**Calculated density of states near the Fermi level and volume per atom of crystals of two elements**

Calculations with LDA, run in Quantum ESPRESSO 7.5, supply the density of states near the Fermi level and volume per atom of the 15 crystals of two elements in the table. The formula alone determines the mean atomic mass, so this column is not a calculated result.

```
crystal,mean atomic mass (u),DOS within 0.2 eV of the Fermi level (states/eV per atom),volume per atom (Å³)
AuRu (WC type),149.0,1.5,14.837
Cr3Sn (Pm-3n),68.7,0.9,12.910
MnGe (P2_13),63.8,0.9,12.102
Ni3Mo (Pmmn),68.0,0.7,11.112
CoGe2 (Cmmm),68.1,0.7,13.863
ScAl2 (cubic Laves),33.0,0.6,17.202
CuPt (P3m1),129.3,0.5,13.037
TaW2 (Fmmm),182.9,0.4,15.882
ZrP (rock salt),61.1,0.4,17.594
GaP (NiAs type),50.3,0.4,16.254
PtSn2 (fluorite),144.2,0.3,21.804
Al2Au (antifluorite),83.6,0.3,17.589
In3Pd2 (P-3m1),111.5,0.3,18.965
TiOs (CsCl type),119.0,0.2,14.043
SiSn (P3m1),73.4,0.2,26.071
```

Crystals with a larger volume per atom tend to have a lower density of states near the Fermi level. Compare ZrP with TiOs: the volume per atom of ZrP, 17.594 Å³, exceeds that of TiOs, 14.043 Å³, yet the density of states near the Fermi level of ZrP, 0.4 states/eV per atom, is higher than the 0.2 states/eV per atom of TiOs. We also find the reverse behaviour for AuRu and Ni3Mo: the volume per atom of AuRu (14.837 Å³) is larger than that of Ni3Mo (11.112 Å³), but the density of states near the Fermi level of AuRu (1.5 states/eV per atom) is higher than that of Ni3Mo (0.7 states/eV per atom). Averaged over the 3 crystals that contain tin, the volume per atom comes to 20.262 Å³, compared with 15.207 Å³ for the rest. The volume per atom ranges from 11.112 Å³ for Ni3Mo to 26.071 Å³ for SiSn.

The densities from LDA usually come out slightly too high, because the volumes it gives are slightly smaller than measured.